# Films that contain calcium compared by electron affinity, band gap and surface energy

For 10 films that contain calcium we calculated the electron affinity, band gap and surface energy with r2SCAN, running VASP, and the results are summarised below.

```
crystal       crystal structure    film  electron affinity (eV)  band gap (eV)  surface energy (J/m²)
CaCuP(11-20)           P6_3/mmc   8.0 Å                    2.69            1.0                  1.187
Ca2ZnN2(100)             I4/mmm   3.6 Å                    1.33            0.6                  1.007
CaAs(10-10)               P-62m   4.5 Å                    2.46            0.4                  0.928
CaCu2O3(100)               Pmmn   4.1 Å                    4.48            0.3                  0.918
Ca2PI(11-20)               R-3m   8.6 Å                    2.05            1.9                  0.770
CaMoO4(001)              I4_1/a  11.3 Å                    4.01            3.7                  0.558
CaSO4(100)                 Cmcm  10.5 Å                    1.35            6.4                  0.351
CaCl2(010)                 Pnnm  19.2 Å                    2.28            5.9                  0.324
CaBrCl(110)                P2/m  10.6 Å                    1.99            5.2                  0.324
CaI2(001)                  Pnnm  13.7 Å                    2.23            4.2                  0.287
```

Of these crystals, CaSO4(100) has the largest band gap, at 6.4 eV, whilst CaCu2O3(100) has the smallest band gap, at 0.3 eV. The band gap generally runs against the surface energy: where one is higher, the other is usually smaller. Not every pair fits. CaCuP(11-20) has a surface energy of 1.187 J/m² and CaCu2O3(100) one of 0.918 J/m², yet the band gap of CaCuP(11-20) (1.0 eV) is larger than that of CaCu2O3(100) (0.3 eV). CaSO4(100) and CaI2(001) are a further exception: CaSO4(100) has the higher surface energy (0.351 J/m² against 0.287 J/m²), yet its band gap is larger (6.4 eV against 4.2 eV).